Using UPET 0.3.1 and the PET-OMAD-S method, we computed the Young's modulus, bulk modulus and lattice parameter a for 7 crystals of space group Fm-3m that contain nitrogen, and the table gathers them in one place.

| crystal | Young's modulus (GPa) | bulk modulus (GPa) | a (Å) |
|---|---|---|---|
| Zr8C7N | 361.58 | 221.3 | 9.31 |
| ZrHf6InN8 | 357.96 | 256.6 | 9.05 |
| Sc6In2CN | 196.16 | 103.5 | 8.92 |
| Sr6BiSbN2 | 102.07 | 51.3 | 10.30 |
| Sr6BiPN2 | 97.77 | 43.5 | 10.17 |
| Sr6BiAsN2 | 95.35 | 41.8 | 10.21 |
| La6AlInN2 | 79.35 | 65.0 | 10.16 |

Crystals with a larger lattice parameter a tend to have a lower bulk modulus. One exception is Zr8C7N. Its lattice parameter a of 9.31 Å is larger than the 8.92 Å of Sc6In2CN, but its bulk modulus, at 221.3 GPa, is higher than that of Sc6In2CN, at 103.5 GPa.